**Crystals that contain oxygen compared by Poisson's ratio, formation energy and effective electron mass**

The rows hold 8 crystals that contain oxygen. Their Poisson's ratio, formation energy and effective electron mass are calculated values, obtained with r2SCAN in the unnamed code.

| crystal | Poisson's ratio | formation energy (eV/atom) | electron mass (mₑ) |
|---|---|---|---|
| YAlO3 (cubic perovskite) | 0.22 | −3.5258 | 0.5 |
| CuBiO2 (R-3m) | 0.41 | −0.8753 | 0.4 |
| Lu3AlO6 (R-3) | 0.30 | −3.7142 | 0.4 |
| ScAlGa2O6 (R3) | 0.30 | −2.7901 | 0.4 |
| LuGaO3 (R3c) | 0.30 | −2.9223 | 0.4 |
| ScAlGaInO6 (R3) | 0.30 | −2.6965 | 0.4 |
| YGa2InO6 (P-3m1) | 0.32 | −2.4610 | 0.3 |
| ZnO (P6_3mc) | 0.37 | −1.6269 | 0.2 |

No crystal in the table exceeds CuBiO2 in Poisson's ratio, at 0.41. None falls below YAlO3, at 0.22. Sort the rows by Poisson's ratio, and the formation energy mostly rises along with it.

Compare Lu3AlO6 with YAlO3. The Poisson's ratio is 0.30 for Lu3AlO6 and 0.22 for YAlO3. The formation energy is −3.7142 eV/atom and −3.5258 eV/atom. So Lu3AlO6 has the higher Poisson's ratio and yet the lower formation energy. Of the crystals, 4 contain aluminium. Their mean Poisson's ratio is 0.28, against 0.35 for the others.

Some of these crystals exist only on paper. Calculations of this kind do not show which ones can be made.